### The density of states near the Fermi level and work function of films with (10-10) faces from calculation

Below are the density of states near the Fermi level and work function of 17 films with (10-10) faces, obtained from PBE calculations in CP2K. Structural relaxation preceded these calculations and used PBEsol.

```
crystal	crystal structure	film	DOS within 0.2 eV of the Fermi level (states/eV per atom)	work function (eV)
PtTeSe(10-10)	P-3m1	10.2 Å	0.300	4.897
Hf3As2S3(10-10)	P-62m	18.5 Å	0.140	4.342
Ta5NbN6(10-10)	P-62m	9.0 Å	0.440	4.718
ScHfSi(10-10)	P6_3/mmc	8.1 Å	1.032	3.255
Ta2C(10-10)	CdI2 type	5.4 Å	0.956	3.703
Co2NiSi6(10-10)	P-3m1	6.5 Å	0.492	4.802
AlIn2P3(10-10)	P-3m1	9.8 Å	0.270	4.558
Sc5ZrAl3(10-10)	–	13 Å, Zr at the surface	1.275	4.012
Ti4Al2CN(10-10)	P-3m1	7.8 Å	0.721	3.651
AlIr2Si2(10-10)	P-3m1	3.6 Å	0.741	4.957
Cu5W(10-10)	P6_322	7.7 Å	0.805	4.131
ZrHf2C3(10-10)	P-3m1	8.5 Å	0.634	3.956
YMg2(10-10)	P6_3/mmc	5.2 Å	1.226	3.299
TiS(10-10)	NiAs type	8.3 Å	1.128	3.812
Ta2WN3(10-10)	P-62m	4.5 Å	0.652	4.524
ZrTi2N3(10-10)	P-3m1	5.3 Å	0.541	4.047
TiPdGe(10-10)	P-62m	18.9 Å	0.505	4.294
```

Ordered by density of states near the Fermi level, the crystals fall roughly into the reverse order of work function. Compared with Hf3As2S3(10-10), AlIr2Si2(10-10) has a higher density of states near the Fermi level (0.741 states/eV per atom against 0.140 states/eV per atom) but a larger work function (4.957 eV against 4.342 eV), contrary to the trend. At the top of the density of states near the Fermi level scale stands Sc5ZrAl3(10-10) with 1.275 states/eV per atom, at the bottom Hf3As2S3(10-10) with 0.140 states/eV per atom.